### Table of computed outward shift of the neighbours and defect formation energy for point defects in crystals that contain silver

This table gives calculated values of the outward shift of the neighbours and defect formation energy for 13 point defects in crystals that contain silver. The calculations used MACE-MPA-0 and were carried out in MACE 0.3.16.

```
crystal,crystal structure,defect,mean outward shift of neighbours (Å),defect formation energy (eV)
Mg14AgSb,P-6m2,"Sb-on-Mg antisite (next to 2 Ag and 10 Mg), cell of 32 atoms",0.00,-0.32
Ag5HgSbO6,P-31c,"Sb-on-Ag antisite (3-fold site), cell of 26 atoms",-0.12,-0.55
Ni4CuAgSn2,R-3m,"Ni-on-Cu antisite, cell of 32 atoms",0.00,0.09
Ga2Ag,P4/mmm,"Ga vacancy, cell of 23 atoms",-0.09,0.49
AlAg6Sn,Pmm2,"Ag vacancy (site 3 of 4), cell of 31 atoms",-0.05,0.52
AgIrSi2,Pmn2_1,"Ir vacancy, cell of 31 atoms",-0.03,2.06
ScAg,CsCl type,"Sc vacancy, cell of 31 atoms",0.08,1.85
Zn3Ag3Ge2,Pmm2,"Zn vacancy (site 2 of 2), cell of 31 atoms",-0.05,0.08
KAg3Se2,C2/m,"Ag vacancy (next to 7 Ag and 3 Se), cell of 35 atoms",-0.07,0.17
Ag2Te,P2_1/c,"Ag vacancy (10-fold site), cell of 23 atoms",-0.07,0.16
Al5Ag2,R-3m,"Al vacancy (site 1 of 3), cell of 27 atoms",-0.03,0.71
Ta2Cu3Ag,P3m1,"Cu-on-Ag antisite, cell of 24 atoms",-0.03,-0.12
Cu5Ag3O4,Cm,"O vacancy (next to 4 Cu), cell of 23 atoms",-0.33,2.80
```

No evident connection between the outward shift of the neighbours and the defect formation energy can be discerned in these data. The defect formation energy ranges from −0.55 eV for the Sb-on-Ag antisite in Ag5HgSbO6 to 2.80 eV for the O vacancy in Cu5Ag3O4.

Only neutral defects are considered, and the energies assume that atoms are exchanged with the pure elements.